I ran HSE06 calculations in VASP for 13 crystals of three elements, and the table gives the resulting band gaps. The crystal structures had been relaxed with LDA before these calculations. The mean atomic mass follows from the formula alone and was not calculated.

<table>
<tr><th>crystal</th><th>structure</th><th>band gap (eV)</th><th>mean atomic mass (u)</th></tr>
<tr><td>Hg3TeS2</td><td>P3m1</td><td>0.000</td><td>132</td></tr>
<tr><td>Ga4PN3</td><td>P-43m</td><td>0.723</td><td>44</td></tr>
<tr><td>ZnHgS2</td><td>P3m1</td><td>0.912</td><td>83</td></tr>
<tr><td>Al3Ga2Sb5</td><td>R3m</td><td>1.411</td><td>83</td></tr>
<tr><td>K5SeCl3</td><td>P-62m</td><td>1.588</td><td>42</td></tr>
<tr><td>ScInN2</td><td>P4/mmm</td><td>1.801</td><td>47</td></tr>
<tr><td>Ga2CS</td><td>P3m1</td><td>2.018</td><td>46</td></tr>
<tr><td>K2PdC2</td><td>P-3m1</td><td>2.255</td><td>42</td></tr>
<tr><td>Rb2PdC2</td><td>P-3m1</td><td>2.430</td><td>60</td></tr>
<tr><td>HfSiO4</td><td>Cmmm</td><td>3.600</td><td>45</td></tr>
<tr><td>CuScO2</td><td>P6_3/mmc</td><td>3.750</td><td>35</td></tr>
<tr><td>ZrTiO4</td><td>I-4m2</td><td>3.827</td><td>34</td></tr>
<tr><td>Al5GaN6</td><td>P31m</td><td>5.331</td><td>24</td></tr>
</table>

The band gap ranges from 0.000 eV for Hg3TeS2 to 5.331 eV for Al5GaN6. As a rule, though not without exceptions, a higher mean atomic mass goes together with a smaller band gap in this table. An exception is Rb2PdC2: its mean atomic mass (60 u) is higher than that of Ga4PN3 (44 u), yet its band gap (2.430 eV) is larger than that of Ga4PN3 (0.723 eV). The same departure from the tendency appears for HfSiO4 and K5SeCl3. Although HfSiO4 has the higher mean atomic mass of the two (45 u versus 42 u), its band gap is larger: 3.600 eV against 1.588 eV. The 3 crystals that contain oxygen have a mean band gap of 3.726 eV, against 1.847 eV for the others.